## Computed values of surface energy, electron affinity, minimum direct gap and ionisation energy for films with (110) faces

The following table gives calculated values for the surface energy, electron affinity, minimum direct gap and ionisation energy of 12 films with (110) faces. All values come from PBEsol calculations performed in VASP.

| crystal | crystal structure | film | surface energy (J/m²) | electron affinity (eV) | minimum direct gap (eV) | ionisation energy (eV) |
|---|---|---|---|---|---|---|
| SrF2(110) | fluorite | 8.2 Å | 0.6 | 0.927 | 5.668 | 6.595 |
| CaHF(110) | half-Heusler | 7.6 Å | 0.6 | 0.909 | 4.262 | 4.909 |
| TaGaO4(110) | I4_1/amd | 6.8 Å | 1.0 | 4.501 | 3.131 | 7.611 |
| HfTiO4(110) | I4_1/amd | 7.1 Å | 1.0 | 4.505 | 3.046 | 7.552 |
| BN(110) | zinc blende | 11.5 Å | 3.2 | 4.323 | 2.858 | 6.710 |
| MgSiN2(110) | I-42d | 6.5 Å | 2.2 | 2.915 | 2.677 | 5.272 |
| CdZnS2(110) | I-42d | 7.9 Å | 0.5 | 4.033 | 1.998 | 6.031 |
| GaP(110) | zinc blende | 9.6 Å | 0.9 | 4.458 | 1.614 | 5.310 |
| ZnTe(110) | zinc blende | 15.0 Å | 0.3 | 3.529 | 1.601 | 5.130 |
| CdO(110) | zinc blende | 3.6 Å | 0.7 | 4.810 | 1.029 | 5.838 |
| HfTiSe4(110) | I4_1/amd | 6.2 Å | 0.2 | 5.117 | 0.890 | 6.007 |
| AlN(110) | rock salt | 5.7 Å | 3.3 | 3.853 | 0.802 | 4.655 |

In these data the minimum direct gap shows no consistent dependence on the surface energy. Averaged over the 3 crystals that contain nitrogen, the surface energy is 2.9 J/m². For the remaining crystals the average is 0.6 J/m². The surface energy is highest for AlN(110), with 3.3 J/m², and lowest for HfTiSe4(110), with 0.2 J/m².